## Effective electron mass and effective hole mass of crystals that contain nitrogen

Calculated effective electron mass and effective hole mass for 7 crystals that contain nitrogen. Method PBEsol, program GPAW. Before the runs, all structures had been relaxed with r2SCAN. The mean atomic mass column comes from the formula, not from the calculations. Not all of these crystals are necessarily makeable. This type of calculation does not decide that, and some exist only on paper.

<table>
<tr><th>crystal</th><th>structure</th><th>mean atomic mass (u)</th><th>electron mass (mₑ)</th><th>hole mass (mₑ)</th></tr>
<tr><td>Si4GeSnN8</td><td>Pm</td><td>30</td><td>0.43</td><td>1.3</td></tr>
<tr><td>YScInN3</td><td>C2/m</td><td>48</td><td>0.38</td><td>0.5</td></tr>
<tr><td>YAlGa2N4</td><td>I-4</td><td>39</td><td>0.25</td><td>1.7</td></tr>
<tr><td>Hf5SiN8</td><td>F-43m</td><td>74</td><td>0.25</td><td>0.7</td></tr>
<tr><td>Ti5SiN8</td><td>F-43m</td><td>27</td><td>0.24</td><td>0.6</td></tr>
<tr><td>AlIn3N4</td><td>Pm</td><td>53</td><td>0.07</td><td>0.2</td></tr>
<tr><td>GaInN2</td><td>P3m1</td><td>53</td><td>0.05</td><td>0.1</td></tr>
</table>

Range of effective electron mass: from 0.05 mₑ for GaInN2 to 0.43 mₑ for Si4GeSnN8. In most rows a larger effective electron mass goes with a larger effective hole mass. YScInN3 and YAlGa2N4 go against the trend. Effective electron mass: 0.38 mₑ and 0.25 mₑ. Effective hole mass: 0.5 mₑ and 1.7 mₑ, so the effective hole mass of YScInN3 is smaller. Averaged over the 3 crystals that contain indium, the effective electron mass is 0.17 mₑ. Over the rest it is 0.29 mₑ.